The lattice parameter a and density of 8 crystals with the antifluorite structure were calculated with PET-OMat-S+D3(BJ) in UPET, and the results are collected in the following table. The mean atomic mass is included for reference. It is derived from the formula rather than from the calculations.

```
crystal	a (Å)	mean atomic mass (u)	density (g/cm³)
K2Te	8.09	68.60	2.59
Rb2Se	7.99	83.30	3.25
Na2S	6.44	26.01	1.94
Ag2S	6.13	82.60	7.14
Li2S	5.56	15.31	1.78
Na2O	5.49	20.66	2.49
Cu2S	5.47	53.05	6.46
Li2O	4.52	9.96	2.15
```

A larger lattice parameter a is, for most entries, accompanied by a higher mean atomic mass. The trend does not hold for Li2S and Cu2S. Although the lattice parameter a of Li2S, 5.56 Å, is larger than that of Cu2S, 5.47 Å, the mean atomic mass of Li2S (15.31 u) is lower than that of Cu2S (53.05 u). Although the lattice parameter a of Li2S, 5.56 Å, is almost equal to that of Cu2S, 5.47 Å, their mean atomic masses differ clearly, at 15.31 u and 53.05 u.